The following table covers 10 crystals of two elements. The volume per atom, formation energy and density given there were calculated in SevenNet with SevenNet-l3i5. The mean atomic mass follows from the formula alone and was not calculated.

```
crystal    structure  volume per atom (Å³)  mean atomic mass (u)  formation energy (eV/atom)  density (g/cm³)
HfW2     cubic Laves                  18.5                 182.1                       -0.19             16.4
Li2As3          C2/m                  22.7                  47.7                       -0.33              3.5
W5Mo            Cmmm                  16.2                 169.2                       -0.02             17.4
Au2O3           Fdd2                  14.1                  88.4                       -0.03             10.4
LiZn13         Fm-3c                  16.3                  61.2                       -0.03              6.2
ZnPb3       P6_3/mmc                  28.7                 171.7                        0.10              9.9
CrN           P6_3mc                   8.0                  33.0                       -0.58              6.9
SiSn3          I-42d                  25.3                  96.1                        0.19              6.3
SnO2          P6_222                  23.6                  50.2                       -1.24              3.5
Si5Ge3            Pm                  21.5                  44.8                        0.01              3.5
```

The density and the mean atomic mass tend to rise together: crystals with a higher density mostly show a higher mean atomic mass. This does not hold for CrN and SnO2. The density of CrN is higher, at 6.9 g/cm³ against 3.5 g/cm³, but its mean atomic mass is lower, at 33.0 u against 50.2 u. Density is the mean atomic mass over the volume per atom. For SnO2 the mean atomic mass is the larger, but so is the volume per atom, 23.6 Å³ against 8.0 Å³ for CrN, and the volume wins. That is why SnO2 is the less dense crystal.